**Films that contain phosphorus: band gap, electron affinity and ionisation energy**

Calculations with PBE in CP2K give the band gap, electron affinity and ionisation energy for the 16 films that contain phosphorus in the table below. The crystal structures used here had been relaxed beforehand with PBEsol.

| crystal | crystal structure | film | band gap (eV) | electron affinity (eV) | ionisation energy (eV) |
|---|---|---|---|---|---|
| K4HgP2(11-20) | R-3m | 11.2 Å | 0.6 | 2.0 | 2.673 |
| LiCrPBr(11-20) | P3m1 | 7.0 Å | 0.3 | 4.3 | 4.671 |
| In2SbP(11-20) | R3m | 8.8 Å | 0.9 | 3.9 | 4.833 |
| B2PN(11-20) | P3m1 | 7.2 Å | 1.0 | 3.9 | 4.930 |
| AlBP2(11-20) | P3m1 | 10.5 Å | 0.8 | 4.2 | 4.938 |
| GaP(110) | zinc blende | 15.4 Å | 1.1 | 4.2 | 5.338 |
| GaInP2(110) | I-42d | 6.0 Å | 0.6 | 4.8 | 5.367 |
| In3AsPN(11-20) | P3m1 | 4.0 Å | 1.6 | 3.8 | 5.428 |
| BP(10-10) | wurtzite | 5.5 Å | 1.0 | 4.5 | 5.438 |
| Al3As2P(11-20) | P3m1 | 5.9 Å | 0.3 | 5.2 | 5.496 |
| GaAlP2(11-20) | R3m | 5.8 Å | 0.5 | 5.1 | 5.565 |
| AlInAsP(11-20) | R3m | 4.1 Å | 1.9 | 3.8 | 5.678 |
| Al3In2AsP4(100) | Imm2 | 8.0 Å | 1.4 | 4.3 | 5.689 |
| Al2InAsP2(100) | Imm2 | 4.0 Å | 2.0 | 3.8 | 5.849 |
| Al2GaInP4(11-20) | R3m | 3.9 Å | 2.1 | 3.9 | 5.985 |
| AlPO4(100) | I-4 | 5.1 Å | 5.8 | 2.6 | 8.384 |

On the whole, the band gap is larger where the ionisation energy is higher, although this is a tendency and not a strict rule. One exception: Al3As2P(11-20) has a higher ionisation energy than B2PN(11-20) (5.496 eV against 4.930 eV), while its band gap is smaller (0.3 eV against 1.0 eV). Likewise, GaAlP2(11-20) has a higher ionisation energy than GaP(110) (5.565 eV and 5.338 eV), while its band gap is smaller: 0.5 eV for GaAlP2(11-20) and 1.1 eV for GaP(110).